Using VASP with PBE, the formation energy, density, density of states near the Fermi level and mean nearest-neighbour distance were calculated for 16 crystals that contain silicon. The table shows the results. Since PBE usually gives volumes slightly larger than measured, the densities it gives are slightly too low.

\begin{tabular}{lrrrr}
\hline
crystal & formation energy (eV/atom) & density (g/cm³) & DOS within 0.2 eV of the Fermi level (states/eV per atom) & mean nearest-neighbour distance (Å) \\
\hline
CaSi (NiAs type) & -0.0469 & 2.24 & 0.4 & 3.0694 \\
BaAlCdSi2 (P3m1) & -0.1180 & 4.24 & 0.5 & 2.7736 \\
Ti2SiGe (P4/mmm) & -0.4673 & 5.34 & 0.6 & 2.7375 \\
WSiGe (Cmmm) & -0.0975 & 10.82 & 0.2 & 2.6512 \\
HfTiSi2Ge2 (F222) & -0.4414 & 7.32 & 0.3 & 2.6436 \\
SrZn2Si2 (P-3m1) & -0.0759 & 4.10 & 0.6 & 2.6291 \\
NbTlSi2 (P6\_3mc) & 0.2618 & 7.20 & 0.6 & 2.6027 \\
Fe3Si (Cu3Au type) & -0.2583 & 7.14 & 0.7 & 2.5246 \\
PdIrSi2 (P2\_1/m) & -0.6497 & 9.91 & 0.2 & 2.4288 \\
CoPdSi4 (R-3m) & -0.3448 & 5.33 & 0.2 & 2.3382 \\
HfSiN2 (P4/mmm) & -0.5580 & 8.69 & 0.4 & 2.2296 \\
Sc2Si2B (I4/mmm) & -0.0805 & 2.84 & 0.6 & 2.2112 \\
NbSi4Ge2C3 (P3m1) & 0.1037 & 4.55 & 0.4 & 2.1090 \\
Si7C (R3) & 0.2694 & 2.71 & 0.1 & 2.0933 \\
Si5C (Imm2) & 0.1258 & 2.55 & 0.1 & 2.0713 \\
Nb2SiN3 (P-3m1) & -0.7022 & 7.22 & 0.4 & 2.0621 \\
\hline
\end{tabular}

A higher formation energy mostly goes with a lower density in this table. Against this tendency, WSiGe has a higher formation energy than Ti2SiGe (-0.0975 eV/atom against -0.4673 eV/atom) and still a higher density (10.82 g/cm³ against 5.34 g/cm³). Grouping the crystals helps here: the 3 that contain carbon have a mean formation energy of 0.1663 eV/atom, the rest a mean of -0.2753 eV/atom.